Calculated minimum direct gap, electron affinity, ionisation energy and surface energy for films with (100) faces

The table lists minimum direct gap, electron affinity, ionisation energy and surface energy for 9 films with (100) faces. All values were calculated with PBEsol in Quantum ESPRESSO 7.5.

```
crystal          crystal structure    film  minimum direct gap (eV)  electron affinity (eV)  ionisation energy (eV)  surface energy (J/m²)
Sr2CN2Cl2(100)                C2/m   4.8 Å                    3.808                    1.66                     5.2                   0.62
Ga3AsN2(100)                  Imm2   3.4 Å                    2.527                    3.30                     5.6                   0.62
BaSrTiSnO6(100)                I-4  11.3 Å                    2.611                    3.60                     6.1                   1.12
MgHg4Te5(100)                I-4m2   4.6 Å                    1.318                    3.83                     5.2                   0.18
AlInO3(100)                   C2/m   6.3 Å                    2.696                    4.16                     6.8                   0.46
Al2Ga3Sb4P(100)               Imm2   4.2 Å                    0.533                    4.32                     4.9                   0.53
Ga2AsP(100)                  P-4m2   9.8 Å                    1.300                    4.35                     5.0                   0.78
TaNO(100)                     C2/m  18.6 Å                    2.284                    4.69                     6.9                   1.07
Ga5P4N(100)                   Imm2   5.6 Å                    0.755                    4.84                     5.3                   0.91
```

The electron affinity ranges from 1.66 eV for Sr2CN2Cl2(100) to 4.84 eV for Ga5P4N(100). The table shows a tendency: a larger electron affinity goes mostly with a smaller minimum direct gap. The tendency does not always hold. For AlInO3(100), the electron affinity is larger than for Ga3AsN2(100) (4.16 eV against 3.30 eV), and still its minimum direct gap is larger (2.696 eV against 2.527 eV). Of the crystals listed, 3 contain phosphorus. For them the electron affinity averages 4.50 eV. The remaining crystals average 3.54 eV.